In SevenNet 0.13.0, we ran SevenNet-0 calculations on 9 crystals that contain scandium. The table holds the resulting density and volume per atom. You do not need a calculation for the mean atomic mass: it is determined by the formula alone.

| crystal | structure | density (g/cm³) | volume per atom (Å³) | mean atomic mass (u) |
|---|---|---|---|---|
| ScH2 | fluorite | 2.86 | 9.1 | 15.66 |
| Ca2ScVO6 | I4/m | 3.82 | 11.8 | 27.20 |
| Sc2AlN3 | Immm | 4.16 | 10.6 | 26.49 |
| Sc3AlN4 | P2/m | 4.20 | 10.8 | 27.23 |
| Y2Sc2InN5 | I4/mmm | 5.68 | 13.2 | 45.26 |
| ScGa3 | Cu3Au type | 6.04 | 17.5 | 63.53 |
| LuScAlGaO6 | R3 | 6.34 | 10.8 | 41.26 |
| ScRuGe | P-62m | 7.39 | 16.4 | 72.89 |
| ScZrRu6C2 | P4/mmm | 9.28 | 13.7 | 76.66 |

- The largest volume per atom in the table belongs to ScGa3 and the smallest volume per atom to ScH2.
- Crystals with a higher mean atomic mass tend to have a larger volume per atom as well.
- One exception is ScZrRu6C2, whose mean atomic mass of 76.66 u is higher than the 63.53 u of ScGa3, whilst its volume per atom, 13.7 Å³, is smaller than 17.5 Å³.
- If you split the table into the 3 crystals that contain aluminium and the rest, the mean volume per atom is 10.7 Å³ for the first group and 13.6 Å³ for the second.